### Computed net spin moments per atom of crystals with the rock-salt structure

The following table covers 15 crystals with the rock-salt structure and gives their net spin moments per atom as calculated with HSE06 in VASP 6.6.1. A prior PBEsol relaxation fixes the structures used here. We take the mean atomic mass from the formula. It is not a calculation result.

\begin{tabular}{lrr}
\hline
crystal & net moment per atom (μB) & mean atomic mass (u) \\
\hline
MnO & 2.496 & 35.47 \\
PrN & 0.987 & 77.46 \\
CoO & 1.498 & 37.47 \\
FeSi & 1.373 & 41.97 \\
FeO & 2.000 & 35.92 \\
MnSe & 2.495 & 66.95 \\
MnN & 1.871 & 34.47 \\
MnS & 2.479 & 43.50 \\
GdC & 3.541 & 84.63 \\
MnTe & 2.480 & 91.27 \\
CeTe & 0.542 & 133.86 \\
CrP & 0.000 & 41.48 \\
GdN & 3.500 & 85.63 \\
CoH & 0.771 & 29.97 \\
CrN & 1.484 & 33.00 \\
\hline
\end{tabular}

At 3.541 μB, the net spin moment per atom of GdC is the largest in the set. CrP has the smallest, 0.000 μB. We see no clear trend linking the mean atomic mass to the net spin moment per atom in these data. Down the group, the net spin moment per atom rises at some steps and falls at others: MnO 2.496 μB, MnS 2.479 μB, MnSe 2.495 μB, MnTe 2.480 μB.